For 14 crystals that contain nitrogen, the density and electronic permittivity were obtained from PBEsol calculations carried out with the unnamed plane-wave code, and the results are collected in the following table.

```
crystal     structure  density (g/cm³)  electronic relative permittivity
YScInN3          P3m1             6.36                              9.38
YGaN2            P3m1             5.30                              7.10
Al2GaInN4       P-42m             5.17                              5.72
ScGa2N3        Cmc2_1             5.13                              6.24
Ge2SiN4         I-42d             5.08                              5.41
Zr2HfSi3N8         Pm             5.06                              6.32
Zr3N4           I-43d             5.02                              7.38
Sc3Al2N5         C2/m             4.27                              8.75
CuCNO          P6_3mc             3.67                              4.25
ScBN2            P3m1             3.58                              6.98
CN               Pnnm             3.53                              5.29
Ga2C3N6          R-3c             3.42                              4.61
CuBC4N4         P-43m             1.91                              3.26
NaH2N            Fddd             1.44                              2.63
```

A higher electronic permittivity is usually accompanied by a higher density in this table. Not every crystal fits. Sc3Al2N5 has a higher electronic permittivity than Al2GaInN4 (8.75 against 5.72), but a lower density (4.27 g/cm³ against 5.17 g/cm³). Averaged over the 4 crystals that contain scandium, the electronic permittivity is 7.84. For the remaining crystals the average is 5.20.